The following table holds change in volume per atom and substitution energy of 15 aluminium-doped crystals, as computed with r2SCAN in VASP.

```json
[
  {"crystal": "Sn4Se3S5", "crystal structure": "R3m", "defect": "Al-doped, cell of 24 atoms", "change in volume (%)": -2.30, "substitution energy (eV)": -0.60},
  {"crystal": "Cr2CdS4", "crystal structure": "spinel", "defect": "Al-doped, cell of 28 atoms", "change in volume (%)": -1.64, "substitution energy (eV)": -0.49},
  {"crystal": "ZnSnSb2", "crystal structure": "I-42d", "defect": "Al-doped, cell of 32 atoms", "change in volume (%)": -1.45, "substitution energy (eV)": -0.16},
  {"crystal": "Nb3Pb", "crystal structure": "Pm-3n", "defect": "Al-doped, cell of 32 atoms", "change in volume (%)": -1.02, "substitution energy (eV)": -1.04},
  {"crystal": "Cd2Hg2Te3Se", "crystal structure": "R3m", "defect": "Al-doped, cell of 32 atoms", "change in volume (%)": -0.37, "substitution energy (eV)": -0.42},
  {"crystal": "Ge", "crystal structure": "Ia-3", "defect": "Al-doped, cell of 32 atoms", "change in volume (%)": -0.22, "substitution energy (eV)": 0.01},
  {"crystal": "WGe2", "crystal structure": "I4/mmm", "defect": "Al-doped, cell of 27 atoms", "change in volume (%)": -0.18, "substitution energy (eV)": -0.82},
  {"crystal": "CaHg", "crystal structure": "CsCl type", "defect": "Al-doped, cell of 32 atoms", "change in volume (%)": -0.06, "substitution energy (eV)": 0.86},
  {"crystal": "Cd4TeSe3", "crystal structure": "P3m1", "defect": "Al-doped, cell of 32 atoms", "change in volume (%)": -0.04, "substitution energy (eV)": 0.55},
  {"crystal": "Ti3Ga", "crystal structure": "P6_3/mmc", "defect": "Al-doped, cell of 24 atoms", "change in volume (%)": 0.40, "substitution energy (eV)": 0.20},
  {"crystal": "Si5Ge7", "crystal structure": "R3", "defect": "Al-doped, cell of 24 atoms", "change in volume (%)": 0.97, "substitution energy (eV)": 0.45},
  {"crystal": "NbSi3C4", "crystal structure": "P3m1", "defect": "Al-doped, cell of 32 atoms", "change in volume (%)": 1.07, "substitution energy (eV)": 0.18},
  {"crystal": "HfNi2Si2", "crystal structure": "I4/mmm", "defect": "Al-doped, cell of 25 atoms", "change in volume (%)": 1.33, "substitution energy (eV)": 1.01},
  {"crystal": "Zn3Cd3SeS5", "crystal structure": "Cm", "defect": "Al-doped, cell of 24 atoms", "change in volume (%)": 1.77, "substitution energy (eV)": 0.85},
  {"crystal": "Zn2CdSe3", "crystal structure": "P3m1", "defect": "Al-doped, cell of 24 atoms", "change in volume (%)": 1.93, "substitution energy (eV)": 0.98}
]
```

Among these crystals, Al-doped Zn2CdSe3 shows the largest change in volume per atom (1.93 %), while Al-doped Sn4Se3S5 shows the smallest (-2.30 %). We see a general tendency for a higher substitution energy to go with a larger change in volume per atom. Compare Al-doped ZnSnSb2 with Al-doped WGe2: the substitution energy of Al-doped ZnSnSb2 is higher (-0.16 eV against -0.82 eV), and still its change in volume per atom is smaller, at -1.45 % against -0.18 %. We split the table: 3 crystals contain silicon and average 1.12 % for the change in volume per atom, the remaining ones -0.26 %.

Defect energies refer to neutral defects, with atoms exchanged with the pure elements.